Values of maximum shift of a host atom, gap between filled and empty levels and defect formation energy in point defects in crystals that contain selenium

Using the unnamed code and PBEsol, we obtained the maximum shift of a host atom, gap between filled and empty levels and defect formation energy of 13 point defects in crystals that contain selenium, listed in the table that follows.

\begin{tabular}{lrrrrr}
\hline
crystal & crystal structure & defect & max. shift of a host atom (Å) & gap between filled and empty levels (eV) & defect formation energy (eV) \\
\hline
Cd5HgSe5S & R3 & Cd interstitial, cell of 25 atoms & 2.66 & 0.591 & 0.64 \\
Ga2SeS2 & I4\_1md & S vacancy, cell of 39 atoms & 1.10 & 1.871 & 2.21 \\
Zn3TeSeS & P3m1 & S interstitial, cell of 37 atoms & 0.94 & 0.253 & 1.24 \\
ZnCd4Te4Se & I-4m2 & Cd-on-Te antisite (next to 2 Cd and 2 Zn), cell of 30 atoms & 0.85 & 0.162 & 3.06 \\
Zn6Se5S & P3m1 & Se vacancy (site 2 of 5), cell of 35 atoms & 0.64 & 1.407 & 3.55 \\
Ga2Se3 & I4\_1md & Se-on-Ga antisite, cell of 40 atoms & 0.49 & 0.400 & 3.81 \\
Zn6TeSeS4 & P3m1 & Te-on-Zn antisite (site 4 of 6), cell of 36 atoms & 0.44 & 0.425 & 3.35 \\
SnPbSe2 & Cm & Se-on-Pb antisite (site 3 of 3), cell of 24 atoms & 0.24 & 0.000 & 2.10 \\
Sn3Pb3Se5S & P3m1 & Sn vacancy (site 2 of 3), cell of 35 atoms & 0.21 & 0.000 & 1.23 \\
SnPb6Se6S & R3m & Pb vacancy (site 4 of 6), cell of 41 atoms & 0.12 & 0.000 & 1.77 \\
GaInAg2Se4 & I-4 & In-on-Ag antisite (site 2 of 2), cell of 32 atoms & 0.12 & 0.000 & 0.93 \\
LiGdSe2 & R-3m & Gd-on-Li antisite, cell of 28 atoms & 0.10 & 0.000 & -0.96 \\
SnPb4Se5 & R-3m & Sn-on-Se antisite (site 2 of 3), cell of 30 atoms & 0.05 & 0.000 & 2.52 \\
\hline
\end{tabular}

Crystals with a larger gap between filled and empty levels tend to have a larger maximum shift of a host atom as well, though not necessarily without exceptions. The trend does not hold for the Te-on-Zn antisite in Zn6TeSeS4 and the Cd-on-Te antisite in ZnCd4Te4Se. Although the gap between filled and empty levels of the Te-on-Zn antisite in Zn6TeSeS4 is larger (0.425 eV versus 0.162 eV), its maximum shift of a host atom (0.44 Å) is smaller than that of the Cd-on-Te antisite in ZnCd4Te4Se (0.85 Å). The mean maximum shift of a host atom is 0.15 Å among the 4 entries that contain lead and 0.82 Å among those that do not.